The table below holds 8 point defects in crystals that contain tungsten. Its columns give the defect formation energy and outward shift of the neighbours. The values come from calculations with PBEsol in Quantum ESPRESSO.

| crystal | crystal structure | defect | defect formation energy (eV) | mean outward shift of neighbours (Å) |
|---|---|---|---|---|
| K2WCl6 | Fm-3m | K vacancy, cell of 35 atoms | 2.6 | 0.0 |
| WMoN2 | P6_3/mmc | Mo-on-W antisite, cell of 32 atoms | −0.6 | 0.0 |
| HfWO5 | Pmc2_1 | W-on-Hf antisite, cell of 28 atoms | 5.1 | −0.1 |
| WO3 | P4/nmm | O vacancy (next to 2 W), cell of 31 atoms | 3.7 | 0.2 |
| CuPt2W | P4/mmm | W-on-Cu antisite, cell of 32 atoms | 1.3 | 0.0 |
| TiWN2 | P-3m1 | W vacancy, cell of 35 atoms | 2.0 | 0.1 |
| TaWC2 | Pmm2 | Ta vacancy, cell of 31 atoms | 5.4 | 0.1 |
| Nb3WC4 | Pm-3m | C vacancy (next to 6 Nb), cell of 31 atoms | 0.5 | 0.1 |

The highest defect formation energy in the table is that of the Ta vacancy in TaWC2. The lowest is that of the Mo-on-W antisite in WMoN2. There is no clear tendency linking the defect formation energy to the outward shift of the neighbours here. Two conventions apply. The defects are neutral. Their energies refer to exchange of atoms with the pure elements.